The following values of band gaps were obtained from SCAN calculations in GPAW 26.7.0 for 10 crystals that contain germanium. Prior to the calculations, each crystal structure had been relaxed with PBEsol. The mean atomic mass follows from the chemical formula alone and is not a result of the calculations.

<table>
<tr><th>crystal</th><th>band gap (eV)</th><th>mean atomic mass (u)</th></tr>
<tr><td>TiTaSi2Ge2 (F222)</td><td>0.00</td><td>72</td></tr>
<tr><td>LiGaGe (P6_3mc)</td><td>0.00</td><td>50</td></tr>
<tr><td>HfSi5Ge3C3 (P3m1)</td><td>0.00</td><td>48</td></tr>
<tr><td>Si3Ge5Pb3C (P3m1)</td><td>0.00</td><td>90</td></tr>
<tr><td>YAl2Ge2 (P-3m1)</td><td>0.00</td><td>58</td></tr>
<tr><td>TiGeO4 (Cmmm)</td><td>1.72</td><td>31</td></tr>
<tr><td>ZnCdSiGeO6 (R3)</td><td>2.66</td><td>37</td></tr>
<tr><td>ZnGeO3 (R-3)</td><td>2.95</td><td>37</td></tr>
<tr><td>SiGeO4 (P-42_1m)</td><td>3.64</td><td>27</td></tr>
<tr><td>GeO2 (Ima2)</td><td>4.24</td><td>35</td></tr>
</table>

The 5 crystals that contain oxygen have a mean band gap of 3.04 eV, while the others have a mean of 0.00 eV. As a general tendency, the mean atomic mass is lower where the band gap is larger. The tendency does not hold for every pair. For ZnGeO3, the band gap is larger than for TiGeO4 (2.95 eV and 1.72 eV), but the mean atomic mass is higher (37 u and 31 u).